Here are 18 crystals that contain scandium together with their minimum optical phonon frequency and effective electron mass. These values are calculated, not measured: the method is LDA, and the program is VASP 6.6.1.

```
crystal,structure,min. optical phonon at Γ (cm⁻¹),electron mass (mₑ)
ScAlO3,cubic perovskite,-265.8,0.57
La2ScAlO6,P4/mmm,-136.3,0.56
LiScO2,P6_3/mmc,-134.3,0.58
La2ScGaO6,P4/mmm,-122.4,0.58
ScAgO2,P3m1,26.5,0.41
ScInCu2O4,P2/m,28.6,0.67
ScInCdO4,R3m,55.0,0.25
Sc2GaIn2N5,R3m,79.7,0.46
Sc3Ga2N5,C2/m,88.3,0.46
YScInN3,P3m1,107.9,0.46
ScTaO4,I-4m2,118.8,0.46
LaScO3,P-6m2,121.6,0.51
Sc2AlGaO6,P-6m2,128.2,0.58
ScTaSi2O8,I-4m2,128.3,1.58
ScIn3O6,R3,137.1,0.28
ScInO3,P3m1,140.4,0.37
ScGaIn2O6,R3,140.9,0.29
ScAlO3,R32,214.4,1.78
```

The minimum optical phonon frequency and the effective electron mass do not seem to follow each other here in any clear way. Reading down the effective electron mass column, ScAlO3 (R32) has the largest value at 1.78 mₑ, and ScInCdO4 has the smallest at 0.25 mₑ.

Look at the signs in the phonon table. Any negative entry is how an imaginary frequency is written, and an imaginary frequency tells us the structure is not stable in this form.